Calculated values of the electron affinity, minimum direct gap and ionisation energy follow for 8 films that contain tellurium. The method is PBE, and the program is GPAW. The geometries come from an earlier relaxation with PBEsol.

| crystal | crystal structure | film | electron affinity (eV) | minimum direct gap (eV) | ionisation energy (eV) |
|---|---|---|---|---|---|
| SnPbTeSe(11-20) | R3m | 4.4 Å | 3.53 | 1.17 | 4.61 |
| In2TeC(11-20) | R3m | 3.9 Å | 3.67 | 1.27 | 4.81 |
| Pb5TeSe4(110) | C2/m | 8.2 Å | 3.44 | 1.01 | 4.45 |
| Mg4TeSeS2(11-20) | P3m1 | 10.5 Å | 3.36 | 2.29 | 5.65 |
| GeSnTe2(010) | Cm | 6.4 Å | 3.96 | 0.54 | 4.37 |
| Sn2PbTe2Se(11-20) | P3m1 | 4.4 Å | 3.40 | 1.13 | 4.47 |
| MgZn2Te3(11-20) | P3m1 | 8.7 Å | 3.30 | 2.09 | 5.39 |
| ZnTe(10-10) | – | 7 Å, Te at the surface | 3.24 | 1.91 | 5.16 |

The sequence of the crystals is the same whether one sorts by the ionisation energy or by the minimum direct gap. For the 3 crystals that contain tin, the ionisation energy averages 4.48 eV, compared with 5.09 eV for all others. Highest value of ionisation energy: Mg4TeSeS2(11-20), 5.65 eV. Lowest value: GeSnTe2(010), 4.37 eV.